## Bulk modulus, longitudinal speed of sound, density and shear modulus of crystals of space group Pm that contain platinum from calculation

The table lists 13 crystals of space group Pm that contain platinum with their bulk modulus, longitudinal speed of sound, density and shear modulus, calculated with PET-OMat-S in UPET.

```
crystal        bulk modulus (GPa)  longitudinal speed of sound (km/s)  density (g/cm³)  shear modulus (GPa)
ZrPt7Si5Ge3                   142                                 4.1            11.45                   40
Ni2PtSi2Ge                    155                                 4.9             9.18                   51
Ni2PtRuSi2Ge2                 156                                 5.1             8.98                   56
NiPt3Si3Ge                    159                                 4.6            11.13                   59
Pd2PtRuSi4                    159                                 5.2             8.72                   59
PdPtSi2                       157                                 5.0             9.76                   64
ZrTi6PtSi8                    138                                 6.4             5.40                   65
Ti4Ni4PtSi2Ge                 166                                 5.9             7.49                   68
Co2Ni4PtIrSi8                 176                                 6.0             7.80                   75
NiPt2IrSi4                    184                                 5.2            10.87                   82
FeCoNi8PdPt                   183                                 5.3            10.43                   82
Nb2PtIrW4                     261                                 4.9            16.56                  106
Mn3Fe2Ni4Pt3                  136                                 4.7            12.63                  109
```

A higher longitudinal speed of sound tends to go with a lower density in this table. The tendency does not hold for NiPt2IrSi4 and Ni2PtSi2Ge. Although NiPt2IrSi4 has the higher longitudinal speed of sound, 5.2 km/s compared with 4.9 km/s, its density of 10.87 g/cm³ is higher than the 9.18 g/cm³ of Ni2PtSi2Ge. FeCoNi8PdPt and Ni2PtRuSi2Ge2 also do not follow the rule. Judged by longitudinal speed of sound, FeCoNi8PdPt ranks above Ni2PtRuSi2Ge2 (5.3 km/s against 5.1 km/s), whereas its density is higher than that of Ni2PtRuSi2Ge2, at 10.43 g/cm³ compared with 8.98 g/cm³. ZrTi6PtSi8 has the highest longitudinal speed of sound in the table, 6.4 km/s, and ZrPt7Si5Ge3 the lowest, 4.1 km/s.